### Change in volume per atom, density of states near the Fermi level and distance to the site's neighbours of cadmium-doped crystals

7 cadmium-doped crystals were calculated with PBEsol in the unnamed plane-wave code. The table gives their change in volume per atom, density of states near the Fermi level and distance to the site's neighbours.

```
crystal,crystal structure,defect,change in volume (%),DOS within 0.4 eV of the Fermi level (states/eV per atom),mean distance to neighbours (Å)
CaPbH4,Pmn2_1,"Cd-doped, cell of 24 atoms",2.2,0.03,2.46
Al3Pt2,P-3m1,"Cd-doped, −0.8% biaxial strain in the (0001) plane, cell of 45 atoms",0.7,0.20,2.85
Ca3InO,Pm-3m,"Cd-doped, cell of 35 atoms",-0.5,0.47,2.81
ZnCu7,P2/m,"Cd-doped, cell of 32 atoms",2.3,0.30,2.63
Ag5HgSn2,Pm,"Cd-doped, cell of 32 atoms",-0.9,0.25,2.96
Ti3In,P6_3/mmc,"Cd-doped, cell of 24 atoms",-0.2,1.28,2.92
Ti3Au,Pm-3n,"Cd-doped, cell of 64 atoms",0.4,1.04,2.86
```

The distance to the site's neighbours and the change in volume per atom tend to move in opposite directions across the table. The trend breaks for Cd-doped Ti3Au and Cd-doped Ca3InO. Although the distance to the site's neighbours of Cd-doped Ti3Au is larger, at 2.86 Å against 2.81 Å, its change in volume per atom of 0.4 % is larger than the −0.5 % of Cd-doped Ca3InO. The distance to the site's neighbours ranges from 2.46 Å for Cd-doped CaPbH4 to 2.96 Å for Cd-doped Ag5HgSn2.